We calculated the density, minimum direct gap and lattice parameter a of 8 crystals with the rock-salt structure with PBE, using the unnamed code, and collected the results in the table below. The mean atomic mass needs no calculation of this kind, since the formula fixes it.

| crystal | density (g/cm³) | minimum direct gap (eV) | mean atomic mass (u) | a (Å) |
|---|---|---|---|---|
| PbTe | 7.8 | 0.8 | 167.40 | 6.57 |
| AgI | 6.7 | 2.3 | 117.39 | 6.16 |
| AgBr | 6.3 | 2.4 | 93.89 | 5.84 |
| BaO | 5.9 | 2.1 | 76.66 | 5.57 |
| AgCl | 5.4 | 2.9 | 71.66 | 5.61 |
| SrO | 4.9 | 3.4 | 51.81 | 5.20 |
| BaS | 4.2 | 2.4 | 84.70 | 6.43 |
| LiF | 2.6 | 8.8 | 12.97 | 4.07 |

Of all the crystals listed, PbTe has the largest lattice parameter a at 6.57 Å, while LiF has the smallest at 4.07 Å. Crystals with a larger lattice parameter a tend to have a higher mean atomic mass as well, though not in every case. One exception is AgCl compared with BaO: AgCl has the larger lattice parameter a of the two (5.61 Å against 5.57 Å), yet its mean atomic mass is lower (71.66 u against 76.66 u). We can follow one group of the periodic table in the series AgCl 5.61 Å, AgBr 5.84 Å, AgI 6.16 Å. With each step down, the lattice parameter a rises.